Listed below are 7 films that contain chromium together with their net spin moment per atom and density of states near the Fermi level. All values were calculated with PBEsol using CP2K 2026.2. The crystal structures had been relaxed with PBE before these calculations.

| crystal | crystal structure | film | net moment per atom (μB) | DOS within 0.2 eV of the Fermi level (states/eV per atom) |
|---|---|---|---|---|
| MnCrTe2(11-20) | R3m | 6.6 Å | 2.08 | 0.498 |
| CrTe(10-10) | NiAs type | 3.6 Å | 2.00 | 0.362 |
| CrSb(10-10) | – | 10 Å, Sb at the surface | 1.51 | 0.410 |
| Cr3Sb2As(10-10) | – | 10 Å, As at the surface | 1.51 | 0.476 |
| Cr3Sb2P(10-10) | – | 10 Å, P at the surface | 1.50 | 0.526 |
| Cr3GeSb2(10-10) | – | 10 Å, Ge at the surface | 1.44 | 0.739 |
| CrFeBP(100) | Pmn2_1 | 6.8 Å | 0.00 | 1.429 |

The net spin moment per atom of MnCrTe2(11-20), 2.08 μB, is the largest value in the table. At the other end, 0.00 μB is obtained for CrFeBP(100). Crystals with a higher density of states near the Fermi level tend to have a smaller net spin moment per atom. MnCrTe2(11-20) and CrSb(10-10) go against this. Although the density of states near the Fermi level of MnCrTe2(11-20) (0.498 states/eV per atom) is higher than that of CrSb(10-10) (0.410 states/eV per atom), a larger net spin moment per atom is obtained for MnCrTe2(11-20): 2.08 μB against 1.51 μB.